# Point defects in crystals that contain copper and their calculated density of states near the Fermi level and change in volume per atom

For this part of the work we calculated the density of states near the Fermi level and change in volume per atom of 16 point defects in crystals that contain copper, using r2SCAN as implemented in GPAW, and the results are collected in the table below.

\begin{tabular}{lrrrr}
\hline
crystal & crystal structure & defect & DOS within 0.4 eV of the Fermi level (states/eV per atom) & change in volume (\%) \\
\hline
ZrCuSiAs & P4/nmm & Sn-doped, cell of 32 atoms & 0.20 & 1.27 \\
Al6CoCu2Ag & P3m1 & Pt-doped, cell of 30 atoms & 0.20 & 1.06 \\
AlCu & NiAs type & 25\% Au & 0.24 & 7.38 \\
Al2Cu & antifluorite & 25\% Ge & 0.25 & 0.18 \\
Al3Cu4Ag3 & P3m1 & 25\% Pt & 0.28 & 2.13 \\
SrCu2Sb2 & P4/nmm & 25\% Bi & 0.29 & 2.23 \\
Cu3Sn & P6\_3/mmc & 16.7\% Mn & 0.31 & 3.61 \\
Al4CuRu & P4/mmm & 12.5\% Zn & 0.33 & -0.41 \\
TiAlCu2 & Heusler & Cd-doped, cell of 32 atoms & 0.40 & 1.02 \\
CuPdP & P-62m & 16.7\% S & 0.41 & 1.32 \\
NiCu9 & P-6m2 & 11.1\% Ag & 0.43 & 5.99 \\
TlCu2Se2 & I4/mmm & 25\% S & 0.51 & -2.17 \\
CuS2 & Pa-3 & 12.5\% Se & 0.51 & 2.46 \\
CoCuSn2 & P-3m1 & 25\% Zn & 0.51 & 2.92 \\
Ti2Al3Cu & Cm & 16.7\% Zn & 0.71 & -0.70 \\
NaCu4S4 & P-3m1 & 25\% Cl & 0.74 & 11.44 \\
\hline
\end{tabular}

The density of states near the Fermi level and the change in volume per atom do not appear to be connected in any clear way for these crystals. The change in volume per atom ranges from -2.17 % for TlCu2Se2 with 25% S up to 11.44 % for NaCu4S4 with 25% Cl.